# Computed outward shift of the neighbours, defect formation energy and maximum shift of a host atom for point defects in crystals that contain boron

The table below lists the outward shift of the neighbours, defect formation energy and maximum shift of a host atom of 8 point defects in crystals that contain boron, calculated at the SevenNet-0 level with SevenNet.

```
crystal    crystal structure                                       defect  mean outward shift of neighbours (Å)  defect formation energy (eV)  max. shift of a host atom (Å)
BaZnBO3F                 P-6                  B vacancy, cell of 27 atoms                                 −0.18                         9.130                            1.2
B2SbAs                 P-4m2                 Sb vacancy, cell of 31 atoms                                 −0.19                         4.097                            0.9
Lu2AlGaB8               Amm2                 Lu vacancy, cell of 23 atoms                                 −0.03                         3.593                            0.4
Ti6Si2B                P-62m  Ti vacancy (11-fold site), cell of 26 atoms                                 −0.04                         2.657                            0.3
Al4BSbAs4               Imm2   As vacancy (site 4 of 4), cell of 29 atoms                                  0.04                         2.597                            0.6
MgAlB4                  Immm                 Al vacancy, cell of 23 atoms                                  0.01                         1.146                            0.0
Fe2B                  I4/mcm           Fe-on-B antisite, cell of 24 atoms                                  0.05                         0.693                            0.1
FeNiB2                P2_1/m    B vacancy (site 2 of 2), cell of 31 atoms                                  0.00                         0.557                            0.1
```

- In general, a higher defect formation energy goes along with a larger maximum shift of a host atom in this set.
- For the Al vacancy in MgAlB4 and the B vacancy in FeNiB2 the tendency does not hold. With 1.146 eV, the defect formation energy of the Al vacancy in MgAlB4 is higher than the 0.557 eV of the B vacancy in FeNiB2, yet its maximum shift of a host atom, 0.0 Å, is smaller than 0.1 Å.
- The largest maximum shift of a host atom in the table is found for the B vacancy in BaZnBO3F, at 1.2 Å, and the smallest for the Al vacancy in MgAlB4, at 0.0 Å.

The defects considered here are neutral, with energies given for atoms exchanged with the pure elements.